The following table holds the surface energy, minimum direct gap and ionisation energy of 10 films that contain antimony. All values come from calculations with r2SCAN in GPAW.

```
crystal          crystal structure    film  surface energy (J/m²)  minimum direct gap (eV)  ionisation energy (eV)
In2SbAs(11-20)                 R3m   4.5 Å                    0.4                    1.806                   5.174
Al3SbAs2(11-20)               P3m1  10.3 Å                    0.7                    1.151                   5.286
Al4GaSb5(010)                 Imm2  10.9 Å                    0.7                    1.490                   5.005
In5Sb3P2(100)                 Imm2   8.9 Å                    0.5                    1.283                   5.032
AlIn2Sb3(11-20)               P3m1   6.8 Å                    0.5                    0.773                   4.952
Na3Sb(110)                   Fm-3m   8.0 Å                    0.5                    0.451                   3.630
InSb(110)              zinc blende  11.7 Å                    0.5                    0.886                   4.754
AlGa2Sb2As(100)               Imm2   4.3 Å                    0.5                    1.093                   5.140
BSb(110)               zinc blende   7.4 Å                    1.3                    1.174                   4.934
Na3SbS4(001)                 I-43m  10.7 Å                    0.3                    2.571                   6.519
```

The ionisation energy spans from 3.630 eV for Na3Sb(110) to 6.519 eV for Na3SbS4(001). In most cases a higher ionisation energy comes with a larger minimum direct gap. A comparison of Al3SbAs2(11-20) and Al4GaSb5(010) runs against this tendency. Al3SbAs2(11-20) has the higher ionisation energy of the two (5.286 eV against 5.005 eV), while its minimum direct gap (1.151 eV) is smaller than that of Al4GaSb5(010) (1.490 eV). AlGa2Sb2As(100) and BSb(110) contradict the tendency too. The ionisation energy is 5.140 eV for AlGa2Sb2As(100) and 4.934 eV for BSb(110), so AlGa2Sb2As(100) has the higher ionisation energy, yet the minimum direct gap of AlGa2Sb2As(100), at 1.093 eV, is smaller than the value of 1.174 eV for BSb(110).